Table of quasiparticle mass enhancement, maximum lasting d-shell moment and maximum instantaneous d-shell moment for crystals that contain copper

We calculated the quasiparticle mass enhancement, maximum lasting d-shell moment and maximum instantaneous d-shell moment of 16 crystals that contain copper with PBEsol+DMFT. The calculations were run in w2dynamics 1.1.5 on the bands of Quantum ESPRESSO 7.5, and the results are collected in the table below. All structures were first relaxed with r2SCAN. Only then were the listed properties calculated, with a different method. The DMFT results are for the paramagnetic state at 600 K. The mean atomic mass is given from the formula of each crystal. No calculation of the structure enters it.

| crystal | structure | mass enhancement | mean atomic mass (u) | max. lasting moment of a d shell (μB) | max. instantaneous moment of a d shell (μB) |
|---|---|---|---|---|---|
| CuRh2 | I4/mmm | 1.23 | 89.79 | 0.2 | 1.286 |
| InNiCu2 | P4/mmm | 1.24 | 75.15 | 0.1 | 0.951 |
| Al2CuRu | Cmme | 1.14 | 54.64 | 0.1 | 1.389 |
| BaSrCuO3 | Pmmn | 1.65 | 56.08 | 0.3 | 0.901 |
| HfCuN2 | I4_1/amd | 1.01 | 67.51 | 0.0 | 0.441 |
| VCu | CsCl type | 2.17 | 57.24 | 1.2 | 2.330 |
| BaCuO2 | P4/mmm | 1.22 | 58.22 | 0.1 | 0.673 |
| TiCu2 | Cmcm | 1.37 | 58.32 | 0.3 | 1.693 |
| Al2Ni2Cu3Ag3 | Pm | 1.98 | 68.56 | 0.4 | 1.025 |
| V7Cu | Im-3m | 1.40 | 52.52 | 0.4 | 1.959 |
| InNi2Cu | I4/mmm | 1.34 | 73.94 | 0.1 | 0.962 |
| Al3CuRu2 | P4/mmm | 1.08 | 57.77 | 0.0 | 1.355 |
| Cu3SbS4 | Pmm2 | 1.00 | 55.08 | 0.0 | 0.368 |
| Al2CuRu | P4/mmm | 1.06 | 54.64 | 0.0 | 1.345 |
| AlNi2Cu | P4/mmm | 1.23 | 51.98 | 0.0 | 0.961 |
| TiCu4Ir | F-43m | 1.08 | 82.38 | 0.2 | 1.637 |

Among these crystals the quasiparticle mass enhancement is largest for VCu and smallest for Cu3SbS4, with values of 2.17 and 1.00. Broadly, the maximum lasting d-shell moment follows the quasiparticle mass enhancement: a larger quasiparticle mass enhancement mostly goes with a larger maximum lasting d-shell moment. Compare AlNi2Cu with TiCu4Ir: the quasiparticle mass enhancement of AlNi2Cu is larger (1.23 against 1.08), while its maximum lasting d-shell moment is smaller (0.0 μB against 0.2 μB). This runs against the tendency.